The following table gives the calculated longitudinal speed of sound, elastic constant C13 and Poisson's ratio for each of 7 crystals that contain oxygen. All values were obtained with PBE+D3 in SIESTA.

```
crystal             longitudinal speed of sound (km/s)  C13 (GPa)  Poisson's ratio
LiBiO3 (R-3c)                                      5.0       66.7           0.2707
LiAuO (I4/mmm)                                     3.5       44.9           0.3633
GeO2 (P4_2/mnm)                                    7.5      133.1           0.2629
Ba2ZnHgO4 (P4/mmm)                                 3.3       19.3           0.3580
Zn3CdO4 (P3m1)                                     5.1       94.4           0.3812
CdSnO3 (R32)                                       5.5       88.8           0.3414
ZnO (wurtzite)                                     5.9      120.8           0.4036
```

A general tendency may be observed here: the higher the elastic constant C13, the higher, as a rule, the longitudinal speed of sound. The tendency does not hold in every case. Compare Zn3CdO4 and CdSnO3: the former has the higher elastic constant C13 (94.4 GPa against 88.8 GPa), but its longitudinal speed of sound is lower (5.1 km/s against 5.5 km/s). The highest elastic constant C13 in the table belongs to GeO2 (133.1 GPa), the lowest to Ba2ZnHgO4 (19.3 GPa).